### Computed Poisson's ratio, Drude plasma energy and maximum zone-centre phonon frequency without LO shift for crystals that contain tin

Below are the Poisson's ratio, Drude plasma energy and maximum zone-centre phonon frequency without LO shift of 8 crystals that contain tin. All values come from calculations with PBE in VASP.

| crystal | structure | Poisson's ratio | Drude plasma energy (eV) | max. phonon at Γ, no LO shift (cm⁻¹) |
|---|---|---|---|---|
| AuSn3 | Cu3Au type | 0.46 | 7.8 | 109 |
| Ag3Sn | Cu3Au type | 0.38 | 7.8 | 135 |
| LiAg2Sn | Heusler | 0.37 | 6.7 | 262 |
| Pt3Sn | Cu3Au type | 0.36 | 2.2 | 164 |
| TiCo2Sn | Heusler | 0.30 | 2.7 | 218 |
| SnSb | rock salt | 0.29 | 8.7 | 74 |
| LaSn3 | Cu3Au type | 0.29 | 6.8 | 136 |
| MgCuSn | half-Heusler | 0.27 | 6.8 | 216 |

The maximum zone-centre phonon frequency without LO shift gives no clear indication of the Poisson's ratio here.